Results for crystals that contain gallium: volume per atom, maximum zone-centre phonon frequency without LO shift and minimum optical phonon frequency

We calculated the volume per atom, maximum zone-centre phonon frequency without LO shift and minimum optical phonon frequency of 14 crystals that contain gallium with LDA, using CP2K, and collect the values below.

| crystal | volume per atom (Å³) | max. phonon at Γ, no LO shift (cm⁻¹) | min. optical phonon at Γ (cm⁻¹) |
|---|---|---|---|
| AlGa2As3 (I-4m2) | 22.252 | 382 | 73.4 |
| GaInSe2 (P4/mmm) | 21.945 | 169 | 52.0 |
| AlGaInP3 (Imm2) | 21.433 | 435 | 77.0 |
| Al2GaSb3 (I-4m2) | 28.192 | 343 | 56.7 |
| GaInSb2 (R3m) | 30.773 | 213 | 35.0 |
| AlGaAg2S4 (I-4) | 20.299 | 434 | 35.5 |
| Al2GaInP4 (P-4m2) | 21.056 | 460 | 67.9 |
| TiGa (P4/mmm) | 14.672 | 281 | 201.6 |
| GaB2SbAs2 (P3m1) | 17.577 | 644 | 68.6 |
| GaAgO2 (R-3m) | 11.700 | 675 | 84.0 |
| Ga2CuPSe2 (I-4m2) | 20.633 | 363 | 61.9 |
| AlGa2As3 (P3m1) | 22.248 | 372 | 56.0 |
| Ga2SbAs (P-4m2) | 24.967 | 245 | 55.8 |
| YGaN2 (P3m1) | 14.300 | 647 | 120.8 |

Crystals with a larger volume per atom mostly have a lower maximum zone-centre phonon frequency without LO shift. An exception appears between AlGaInP3 (volume per atom 21.433 Å³, maximum zone-centre phonon frequency without LO shift 435 cm⁻¹) and TiGa (volume per atom 14.672 Å³, maximum zone-centre phonon frequency without LO shift 281 cm⁻¹). The volume per atom is larger for AlGaInP3, but its maximum zone-centre phonon frequency without LO shift is higher.